Films that contain nitrogen: mean nearest-neighbour distance and density of states near the Fermi level

We report the mean nearest-neighbour distance and density of states near the Fermi level of 9 films that contain nitrogen, calculated at the LDA level with CP2K.

| crystal | crystal structure | film | mean nearest-neighbour distance (Å) | DOS within 0.2 eV of the Fermi level (states/eV per atom) |
|---|---|---|---|---|
| Ti5VN6(100) | C2/m | 6.3 Å | 2.013 | 0.440 |
| VN(11-20) | WC type | 6.8 Å | 1.955 | 0.650 |
| ScTiN2(010) | Pmmn | 4.4 Å | 2.052 | 0.418 |
| Ti2N(001) | rutile | 7.5 Å | 1.976 | 0.890 |
| Ti4CN(100) | I-4m2 | 6.2 Å | 2.017 | 0.724 |
| ZrN(001) | rock salt | 9.1 Å | 2.189 | 0.438 |
| TiN(001) | rock salt | 8.5 Å | 2.012 | 0.498 |
| V2CN(110) | P4/mmm | 4.1 Å | 1.946 | 0.923 |
| VMoN2(10-10) | P-3m1 | 4.9 Å | 1.998 | 0.554 |

A higher density of states near the Fermi level mostly goes with a smaller mean nearest-neighbour distance, though not in every case. This does not hold for Ti4CN(100) and TiN(001): Ti4CN(100) has the higher density of states near the Fermi level (0.724 states/eV per atom against 0.498 states/eV per atom), but its mean nearest-neighbour distance is larger (2.017 Å against 2.012 Å). The largest mean nearest-neighbour distance in the table belongs to ZrN(001) (2.189 Å), the smallest to V2CN(110) (1.946 Å).